## Crystals that contain scandium: band gap and effective hole mass

The following table holds calculated band gap and effective hole mass for 11 crystals that contain scandium. We run all calculations with PBEsol in VASP 6.6.1.

\begin{tabular}{lrrr}
\hline
crystal & structure & band gap (eV) & hole mass (mₑ) \\
\hline
ScInSiGeO7 & P1 & 3.331 & 2.0 \\
Sc3Al3GaBN8 & Pm & 2.377 & 1.6 \\
NaScSn2O6 & P4/mmm & 1.498 & 1.5 \\
ScAlAsP & Cc & 1.199 & 1.1 \\
LaSc2S4Br & P4/mmm & 0.678 & 0.6 \\
Ba3Sc2S6 & I4/mmm & 0.957 & 0.6 \\
Y2ScAlInN5 & Imm2 & 0.761 & 0.4 \\
Y2Sc2InN5 & Immm & 0.488 & 0.4 \\
Y2ScInN4 & I-4m2 & 0.729 & 0.4 \\
YSc2AlN4 & Cccm & 0.295 & 0.3 \\
ScPdP & half-Heusler & 0.612 & 0.2 \\
\hline
\end{tabular}

Of all crystals in the table, ScInSiGeO7 has the largest effective hole mass (2.0 mₑ) and ScPdP the smallest (0.2 mₑ). The table shows a tendency for effective hole mass and band gap to rise together. One departure is seen for LaSc2S4Br, whose effective hole mass of 0.6 mₑ is larger than the 0.4 mₑ of Y2ScAlInN5, while its band gap of 0.678 eV is smaller than the 0.761 eV of Y2ScAlInN5. The 4 crystals that contain yttrium have a mean effective hole mass of 0.4 mₑ, the others one of 1.1 mₑ.